**Calculated distance to the site's neighbours, change in volume per atom and substitution energy of lead-doped crystals that contain oxygen**

For 12 lead-doped crystals that contain oxygen, the distance to the site's neighbours, change in volume per atom and substitution energy were calculated with PET-MAD-S 1.6 using UPET, and the results are gathered in the following table.

| crystal | crystal structure | defect | mean distance to neighbours (Å) | change in volume (%) | substitution energy (eV) |
|---|---|---|---|---|---|
| InSnO4 | I-4m2 | Pb-doped, cell of 30 atoms | 2.1528 | 1.699 | 2.686 |
| BaSrIn2O5 | Cc | Pb-doped, cell of 36 atoms | 2.7763 | -0.630 | 4.133 |
| InCuO2 | R-3m | Pb-doped, cell of 28 atoms | 2.3204 | 2.333 | 0.400 |
| SrCaTi2O6 | I-42m | Pb-doped, cell of 40 atoms | 2.7700 | 0.267 | 4.713 |
| Ti4O5 | I4/m | Pb-doped, cell of 36 atoms | 2.4064 | 5.458 | 5.656 |
| RuBiO3 | R3c | Pb-doped, cell of 30 atoms | 2.5515 | 0.875 | -0.204 |
| Ga4SnO8 | C2/m | Pb-doped, cell of 26 atoms | 2.1004 | 3.482 | 4.179 |
| Ba2ZrTiO6 | Fm-3m | Pb-doped, cell of 40 atoms | 2.8826 | -0.519 | 4.561 |
| InAgO2 | P6_3/mmc | Pb-doped, cell of 32 atoms | 2.2270 | 1.850 | 2.401 |
| La2BiO2 | I4/mmm | Pb-doped, cell of 25 atoms | 3.8850 | 1.686 | 0.360 |
| Bi2TeO2 | I4/mmm | Pb-doped, cell of 25 atoms | 2.5240 | 0.991 | -0.186 |
| Na3InO2 | Pmmm | Pb-doped, cell of 24 atoms | 2.4125 | 1.308 | 0.080 |

Of all the crystals listed, Pb-doped Ti4O5 shows the largest change in volume per atom (5.458 %), while the smallest change in volume per atom belongs to Pb-doped BaSrIn2O5 (-0.630 %). Broadly speaking, the change in volume per atom falls as the distance to the site's neighbours rises in this set, so that crystals with a larger distance to the site's neighbours mostly show a smaller change in volume per atom. An exception can be seen in Pb-doped Ti4O5 compared with Pb-doped InSnO4, since Pb-doped Ti4O5 has a larger distance to the site's neighbours (2.4064 Å as opposed to 2.1528 Å) but a larger change in volume per atom (5.458 % as opposed to 1.699 %). Another case runs against the trend. Although the distance to the site's neighbours of Pb-doped La2BiO2 is larger than that of Pb-doped SrCaTi2O6 (3.8850 Å versus 2.7700 Å), the change in volume per atom of Pb-doped La2BiO2 is larger, at 1.686 % compared with 0.267 %. A close match in distance to the site's neighbours does not guarantee a similar change in volume per atom: Pb-doped Ti4O5 and Pb-doped Na3InO2, with 2.4064 Å and 2.4125 Å, have a change in volume per atom of 5.458 % and 1.308 % respectively. The defect energies are those of neutral defects, with atoms exchanged with the pure elements.